Calculated values of density and volume per atom are tabulated for 7 crystals that contain platinum. The method is PBE and the unnamed program. The mean atomic mass needs no calculation beyond the formula itself.

```
crystal  structure  density (g/cm³)  mean atomic mass (u)  volume per atom (Å³)
PdPt2       P4/mmm             12.3                   166                  22.4
PtW5Te        R-3m             16.4                   177                  17.9
Pt3Te     P6_3/mmc             16.9                   178                  17.6
HfPt2       P6/mmm             18.1                   190                  17.4
Pd4Pt       I4/mmm             12.5                   124                  16.4
PtIr2       P6/mmm             20.9                   193                  15.3
Zn2Pt       I4/mmm             12.2                   109                  14.8
```

PdPt2 has the largest volume per atom in the table (22.4 Å³) and Zn2Pt the smallest (14.8 Å³). No clear link between the volume per atom and the mean atomic mass can be seen here.